The table below lists the bulk modulus, volume per atom, minimum optical phonon frequency and Poisson's ratio of 10 crystals of three elements. All values were calculated with PBEsol in VASP.

```
crystal         structure  bulk modulus (GPa)  volume per atom (Å³)  min. optical phonon at Γ (cm⁻¹)  Poisson's ratio
NaBiS2               R-3m                44.1                  23.4                             93.8             0.25
In4Sb3N             P-4m2                53.6                  28.7                             23.8             0.36
Pb2SeS               C2/m                56.7                  27.0                             38.0             0.27
Cd2HgS3              P3m1                61.3                  25.0                             28.3             0.37
Mg4TiN4             P-43m               134.1                  12.3                            199.0             0.25
Mn2NiPt            P4/mmm               154.1                  13.1                            137.8             0.30
SrZrO3   cubic perovskite               164.7                  14.1                            −79.6             0.26
AlGa2N3             P-3m1               243.0                   9.0                            139.6             0.22
TaVC                 P3m1               249.9                  12.2                            183.9             0.28
Hf4CN3              Pm-3m               284.6                  11.5                            153.6             0.23
```

Crystals with a higher bulk modulus generally had a smaller volume per atom. A comparison of Pb2SeS and NaBiS2 gave a contrary result: Pb2SeS had a higher bulk modulus (56.7 GPa, against 44.1 GPa for NaBiS2), but its volume per atom was larger (27.0 Å³, against 23.4 Å³). A further exception was SrZrO3, which had a higher bulk modulus than Mg4TiN4 (164.7 GPa against 134.1 GPa), yet its volume per atom of 14.1 Å³ was larger than that of Mg4TiN4, at 12.3 Å³. The highest bulk modulus in the table was found for Hf4CN3 (284.6 GPa), the lowest for NaBiS2 (44.1 GPa). Negative entries in the phonon frequency table represented imaginary frequencies. Their presence showed that the structure was unstable in this form.